All values of density of states near the Fermi level, change in volume per atom and distance to the site's neighbours in the table refer to 9 point defects in crystals that contain carbon and were computed with Quantum ESPRESSO at the PBE level.

\begin{tabular}{lrrrrr}
\hline
crystal & crystal structure & defect & DOS within 0.4 eV of the Fermi level (states/eV per atom) & change in volume (\%) & mean distance to neighbours (Å) \\
\hline
Si5C & P3m1 & B-doped, cell of 24 atoms & 0.11 & -4.963 & 2.01 \\
Zr4C3N & R-3m & 16.7\% B & 0.21 & 1.323 & 2.41 \\
RbC8 & P6/mmm & 4.17\% N & 0.21 & -0.942 & 1.43 \\
Ta3AlC2 & P6\_3/mmc & 12.5\% Zn & 0.22 & 0.018 & 2.98 \\
NbSi2C3 & R3 & B-doped, cell of 24 atoms & 0.26 & 1.280 & 2.05 \\
TaNbC2 & P-3m1 & 16.7\% Zr & 0.34 & 1.192 & 2.32 \\
Ti2CN & R-3m & 25\% O & 0.35 & -0.320 & 2.20 \\
Ta6CN2 & P-31m & S-doped, cell of 27 atoms & 0.36 & 3.117 & 2.33 \\
Cr4AlGaC2 & P-6m2 & 25\% P & 0.85 & 4.658 & 2.34 \\
\hline
\end{tabular}

Among the crystals in the table, Cr4AlGaC2 with 25% P has the largest change in volume per atom (4.658 %), whereas B-doped Si5C has the smallest (-4.963 %). In general, a higher density of states near the Fermi level goes along with a larger change in volume per atom in this set. For Ti2CN with 25% O and Zr4C3N with 16.7% B the tendency does not hold. With 0.35 states/eV per atom, the density of states near the Fermi level of Ti2CN with 25% O is higher than the 0.21 states/eV per atom of Zr4C3N with 16.7% B, yet its change in volume per atom, -0.320 %, is smaller than 1.323 %.